Listed below are the calculated lattice parameter c, Drude plasma energy and density of states near the Fermi level of 7 crystals of space group R3m that contain silver. All values come from PBE calculations carried out in VASP 6.6.1.

```
crystal     c (Å)  Drude plasma energy (eV)  DOS within 0.2 eV of the Fermi level (states/eV per atom)
Ti2Cu2Ag  34.0710                     4.402                                                        1.1
Co2Cu2Ag  32.5501                     6.405                                                        0.9
TiAl2Ag   27.9264                     3.581                                                        0.7
Al2NiAg   25.6612                     6.074                                                        0.5
AlCu3Ag   32.0150                     7.099                                                        0.3
Al2CuAg   25.9398                     7.461                                                        0.3
Al2Cu2Ag  31.8359                     7.093                                                        0.3
```

The Drude plasma energy is highest for Al2CuAg, at 7.461 eV, and lowest for TiAl2Ag, at 3.581 eV. On the whole, a higher Drude plasma energy goes together with a lower density of states near the Fermi level in this table. One exception concerns Ti2Cu2Ag and TiAl2Ag. The Drude plasma energy is higher for Ti2Cu2Ag (4.402 eV) than for TiAl2Ag (3.581 eV), while the density of states near the Fermi level of Ti2Cu2Ag, at 1.1 states/eV per atom, is higher than that of TiAl2Ag, at 0.7 states/eV per atom.